**Crystals that contain zirconium: density of states near the Fermi level and volume per atom**

The following data cover 8 crystals that contain zirconium. Their density of states near the Fermi level and volume per atom were calculated with rSCAN, using VASP. Unlike the other values, the mean atomic mass is fixed by the formula and was not calculated.

```
crystal           DOS within 0.2 eV of the Fermi level (states/eV per atom)  volume per atom (Å³)  mean atomic mass (u)
ZrHf (WC type)                                                        0.782                 22.78                   135
ZrPtSi2 (Pmc2_1)                                                      0.469                 16.58                    86
ZrHf2C3 (I4/mmm)                                                      0.114                 12.60                    81
ZrHfN2 (P4/mmm)                                                       0.304                 11.73                    74
Zr3N (R-3c)                                                           0.761                 18.19                    72
ZrSi (Cmmm)                                                           0.396                 18.25                    60
ZrC (rock salt)                                                       0.136                 13.02                    52
ZrH (P4_2/mmc)                                                        0.447                 13.07                    46
```

Where the density of states near the Fermi level is higher, the volume per atom is generally larger too. Compare ZrPtSi2 with ZrSi: the density of states near the Fermi level is 0.469 states/eV per atom for ZrPtSi2 and 0.396 states/eV per atom for ZrSi, so higher for ZrPtSi2, whereas the volume per atom of ZrPtSi2, 16.58 Å³, is smaller than that of ZrSi, 18.25 Å³.